Using SevenNet-0 in SevenNet, we calculate the distance to the site's neighbours and substitution energy for each of 11 zinc-doped crystals. The table shows the values.

| crystal | crystal structure | defect | mean distance to neighbours (Å) | substitution energy (eV) |
|---|---|---|---|---|
| AlBSb2 | R3m | Zn-doped, cell of 28 atoms | 2.6842 | -1.329 |
| Ag | fcc | Zn-doped, cell of 27 atoms | 2.9177 | -0.106 |
| Al6CuAg | P4/mmm | Zn-doped, cell of 32 atoms | 2.8387 | 0.141 |
| AlGa2As3 | P6_3mc | Zn-doped, cell of 36 atoms | 2.4903 | 0.245 |
| InTe | rock salt | Zn-doped, cell of 32 atoms | 2.9431 | 0.255 |
| Ti2AlGa | Pmmm | Zn-doped, cell of 32 atoms | 2.8210 | 0.305 |
| Co2NiSi6 | P-3m1 | Zn-doped, cell of 36 atoms | 2.4280 | 0.415 |
| AlPd | P2_13 | Zn-doped, cell of 32 atoms | 2.6686 | 0.683 |
| WN | WC type | Zn-doped, cell of 36 atoms | 2.2518 | 0.780 |
| Al2Au | antifluorite | Zn-doped, cell of 48 atoms | 2.6162 | 1.312 |
| TaNbAl2O8 | Cm | Zn-doped, cell of 36 atoms | 2.0901 | 5.481 |

The distance to the site's neighbours tends to fall as the substitution energy rises: where the substitution energy is higher, the distance to the site's neighbours is mostly smaller. Zn-doped InTe and Zn-doped AlBSb2 go against this tendency: Zn-doped InTe has the higher substitution energy (0.255 eV against -1.329 eV), yet its distance to the site's neighbours is larger, 2.9431 Å against 2.6842 Å. Zn-doped TaNbAl2O8 gives the smallest distance to the site's neighbours we find in this table, 2.0901 Å, while Zn-doped InTe gives the largest distance to the site's neighbours, 2.9431 Å. The defects are neutral, and their energies refer to atoms exchanged with the pure elements.